Listed below are 15 crystals of space group Cm that contain oxygen with their minimum direct gap and formation energy. All values were computed with PBE using VASP 6.6.1.

```
crystal       minimum direct gap (eV)  formation energy (eV/atom)
Ba3SrCl4O2                       3.58                       -2.60
Y2VGaO7                          2.85                       -2.87
HfSiGeSnO8                       2.75                       -2.27
Zr4SN4O                          2.01                       -1.82
YGa2InO6                         1.97                       -2.12
Lu4S3O3                          1.95                       -2.68
Lu4Se3O3                         1.77                       -2.69
Zn6Al3GaO12                      1.44                       -1.94
Mg2In2CdSiO8                     1.41                       -2.02
MgSnO3                           1.09                       -1.91
Lu4Te3O3                         0.97                       -2.42
MgZnCdO3                         0.78                       -1.69
Mg2HgO3                          0.63                       -1.81
Mg4ZnCdO6                        0.54                       -1.85
Ba4Cu2S3O3                       0.34                       -1.60
```

Crystals with a larger minimum direct gap tend to have a lower formation energy. Zr4SN4O and Lu4Te3O3 depart from this. Zr4SN4O has the larger minimum direct gap (2.01 eV against 0.97 eV), yet its formation energy is higher (-1.82 eV/atom against -2.42 eV/atom). Ba3SrCl4O2 shows the largest minimum direct gap of the set, 3.58 eV, and Ba4Cu2S3O3 the smallest, 0.34 eV. Crystals that contain magnesium, 5 in number, show a mean minimum direct gap of 0.89 eV, while the others show 1.96 eV. YGa2InO6 and Lu4S3O3 have nearly the same minimum direct gap, 1.97 eV and 1.95 eV, but clearly different formation energies, -2.12 eV/atom and -2.68 eV/atom.